# Results for crystals of space group Cmcm: density of states near the Fermi level and lattice parameter b

This table holds calculated density of states near the Fermi level and lattice parameter b for 7 crystals of space group Cmcm. The calculations used MS-B86bl and were run in VASP.

| crystal | DOS within 0.2 eV of the Fermi level (states/eV per atom) | b (Å) |
|---|---|---|
| TiB | 0.487 | 8.488 |
| NbB | 0.234 | 8.725 |
| HfB | 0.509 | 9.107 |
| TaGe | 0.572 | 9.397 |
| TiGe | 0.448 | 9.610 |
| HfGe | 0.301 | 9.992 |
| YGe | 0.480 | 10.751 |

Of all crystals listed, TaGe has the highest density of states near the Fermi level (0.572 states/eV per atom) and NbB the lowest (0.234 states/eV per atom). No clear link between the density of states near the Fermi level and the lattice parameter b is seen here.